**Table of elastic constant C13 and net spin moment per atom for crystals of three elements**

The table below lists the elastic constant C13 and net spin moment per atom of 10 crystals of three elements, as calculated with rVV10 in the unnamed code.

| crystal | C13 (GPa) | net moment per atom (μB) |
|---|---|---|
| TiCoCl6 (R3) | 7 | 0.375 |
| NbVS4 (P-6m2) | 13 | 0.205 |
| Au2ReCl6 (R-3) | 14 | 0.333 |
| Na2ReCl6 (R-3) | 15 | 0.333 |
| VSbS4 (P-6m2) | 17 | 0.152 |
| CrGa2S4 (P-3m1) | 17 | 0.484 |
| CoCuSe2 (P-4m2) | 19 | 0.513 |
| CdCoSe2 (P-4m2) | 19 | 0.729 |
| VCrTe4 (P-3m1) | 25 | 0.611 |
| FeH2O2 (P-3m1) | 32 | 0.800 |

The elastic constants C13 range from 7 GPa for TiCoCl6 to 32 GPa for FeH2O2. The net spin moments per atom roughly follow the elastic constants C13, with the larger net spin moments per atom found mostly among the crystals of higher elastic constant C13.

This does not hold for VSbS4 compared with TiCoCl6. With a higher elastic constant C13, 17 GPa versus 7 GPa, VSbS4 nonetheless has a smaller net spin moment per atom, 0.152 μB versus 0.375 μB. The mean elastic constant C13 is 12 GPa among the 3 crystals that contain chlorine and 20 GPa among those that do not.